## Lattice parameter a, lattice parameter b and effective electron mass of crystals of space group P2/m: calculated values

Scope: 6 crystals of space group P2/m. Quantities: lattice parameter a, lattice parameter b and effective electron mass. Method: r2SCAN, run in GPAW.

| crystal | a (Å) | b (Å) | electron mass (mₑ) |
|---|---|---|---|
| InCdS2Cl | 4.20 | 3.7110 | 0.216 |
| GaCdS2Cl | 4.30 | 3.4996 | 0.232 |
| AlCdS2Cl | 4.32 | 3.4538 | 0.279 |
| Y3Sc2AlN6 | 5.71 | 3.2785 | 0.280 |
| SiGe3O8 | 4.36 | 2.8268 | 0.310 |
| TaSbO5 | 3.84 | 3.7969 | 0.440 |

For these crystals, the effective electron mass is not a useful indicator of the lattice parameter b.